## Computed change in volume per atom and maximum gap near the Fermi level for point defects in crystals that contain platinum

In a series of VASP 6.6.1 calculations with PBE+D3(BJ), the change in volume per atom and maximum gap near the Fermi level were determined for 8 point defects in crystals that contain platinum, and the table summarizes the outcome.

```json
[
  {"crystal": "Pt3SnSe2S6", "crystal structure": "P3m1", "defect": "Cl-doped, cell of 36 atoms", "change in volume (%)": 0.76, "max. gap near the Fermi level (eV)": 0.237},
  {"crystal": "PtSn3Se2S6", "crystal structure": "Cm", "defect": "Cl-doped, cell of 24 atoms", "change in volume (%)": -0.07, "max. gap near the Fermi level (eV)": 0.810},
  {"crystal": "PtSeS", "crystal structure": "P3m1", "defect": "Al-doped, cell of 24 atoms", "change in volume (%)": -1.44, "max. gap near the Fermi level (eV)": 0.204},
  {"crystal": "PtSnSe2S2", "crystal structure": "Pm", "defect": "I-doped, cell of 24 atoms", "change in volume (%)": 2.86, "max. gap near the Fermi level (eV)": 0.239},
  {"crystal": "PtSnS4", "crystal structure": "P2/m", "defect": "Cl-doped, cell of 24 atoms", "change in volume (%)": 0.66, "max. gap near the Fermi level (eV)": 0.533},
  {"crystal": "PtSnSeS3", "crystal structure": "Pm", "defect": "Ti-doped, cell of 24 atoms", "change in volume (%)": -2.24, "max. gap near the Fermi level (eV)": 0.246},
  {"crystal": "ZrPtS4", "crystal structure": "P3m1", "defect": "2.78% Cl", "change in volume (%)": -0.02, "max. gap near the Fermi level (eV)": 0.471},
  {"crystal": "PtSn2S6", "crystal structure": "P-3m1", "defect": "Cl-doped, cell of 36 atoms", "change in volume (%)": 0.50, "max. gap near the Fermi level (eV)": 0.698}
]
```

No evident connection between the change in volume per atom and the maximum gap near the Fermi level can be read from the table. At the upper end of the change in volume per atom values stands I-doped PtSnSe2S2 with 2.86 %, and at the lower end stands Ti-doped PtSnSeS3 with −2.24 %.